**Values of Young's modulus, elastic constant C11 and lattice parameter a calculated for crystals of space group Pm-3n**

For 10 crystals of space group Pm-3n, the Young's modulus, elastic constant C11 and lattice parameter a were calculated with PET-OMAD-S. The calculations were performed with UPET, and the results are collected in the table.

| crystal | Young's modulus (GPa) | C11 (GPa) | a (Å) |
|---|---|---|---|
| Nb3Sb | 213.3 | 301 | 5.24 |
| Al3Pt | 142.5 | 197 | 4.94 |
| Mo3Si | 346.5 | 487 | 4.86 |
| Cr3Si | 387.1 | 480 | 4.47 |
| Cr3Sn | 259.4 | 372 | 4.73 |
| Ta3Ge | 209.8 | 335 | 5.11 |
| Nb3Pt | 200.9 | 343 | 5.13 |
| Nb3Al | 121.0 | 218 | 5.15 |
| Zr3Sn | 87.7 | 179 | 5.56 |
| V3Ge | 186.3 | 282 | 4.70 |

In general, a higher Young's modulus is accompanied by a higher elastic constant C11. One deviation from the trend is found when Nb3Sb is compared with Nb3Pt: with a higher Young's modulus (213.3 GPa against 200.9 GPa), Nb3Sb nevertheless has an elastic constant C11 that is lower (301 GPa against 343 GPa). The highest Young's modulus in the table is found for Cr3Si, at 387.1 GPa, and the lowest for Zr3Sn, at 87.7 GPa.